This table gives minimum direct gap, effective electron mass and effective hole mass for 8 crystals that contain phosphorus, all values calculated with PBE in CP2K 2026.2. The calculations use structures relaxed earlier with PBEsol.

```
crystal,structure,minimum direct gap (eV),electron mass (mₑ),hole mass (mₑ)
Al4InP5,R3m,2.04,0.341,0.4
Al2Ga4AsP5,Cm,1.40,0.159,0.3
B2PN,P-4m2,0.45,0.278,0.3
LiZnPO4,I-4,5.22,0.533,2.8
Ga3InTl2P6,P-4m2,0.38,0.038,0.1
B2PN,Cm,1.18,0.471,0.4
Ga2B2PN3,Amm2,0.70,0.253,0.5
ZrP2S6,Fdd2,2.06,1.623,1.6
```

- The largest minimum direct gap, 5.22 eV, belongs to LiZnPO4, the smallest, 0.38 eV, to Ga3InTl2P6.
- Crystals with a larger effective hole mass generally have a larger minimum direct gap.
- Although the effective hole mass of Ga2B2PN3 is larger than that of Al2Ga4AsP5 (0.5 mₑ against 0.3 mₑ), its minimum direct gap is smaller (0.70 eV against 1.40 eV).
- Averaged over the 3 crystals that contain boron, the minimum direct gap is 0.78 eV, compared with 2.22 eV for the rest.

Calculations of this kind do not show whether all of these crystals can be made, and some exist only on paper.